Fermi velocity and density of states near the Fermi level of crystals of space group I4/mmm

Calculations with PBEsol, carried out in FLEUR, yielded the Fermi velocity and density of states near the Fermi level of the 9 crystals of space group I4/mmm shown in the table. The mean atomic mass is not a result of the calculations but follows from the chemical formula.

```
crystal  mean Fermi velocity (×10⁵ m/s)  mean atomic mass (u)  DOS within 0.2 eV of the Fermi level (states/eV per atom)
TaAl3                             3.490                 65.47                                                        0.2
GaSe                              4.521                 74.35                                                        0.2
Au3Sn                             8.943                177.41                                                        0.2
Na3Hg                             7.983                 67.39                                                        0.4
TiPd3                             3.457                 91.78                                                        0.5
Cr2Al                             2.699                 43.66                                                        0.9
Mn3Ga                             2.832                 58.63                                                        0.9
Al2Mo                             3.055                 49.97                                                        0.9
GaRu3                             3.507                 93.23                                                        1.2
```

With 8.943 ×10⁵ m/s, the Fermi velocity of Au3Sn is the highest in the table. That of Cr2Al, 2.699 ×10⁵ m/s, is the lowest. A general tendency is observed for the Fermi velocity and the mean atomic mass to rise together. The tendency is not followed by Na3Hg and TiPd3. Although the Fermi velocity of Na3Hg is higher (7.983 ×10⁵ m/s against 3.457 ×10⁵ m/s), its mean atomic mass is lower than that of TiPd3 (67.39 u against 91.78 u).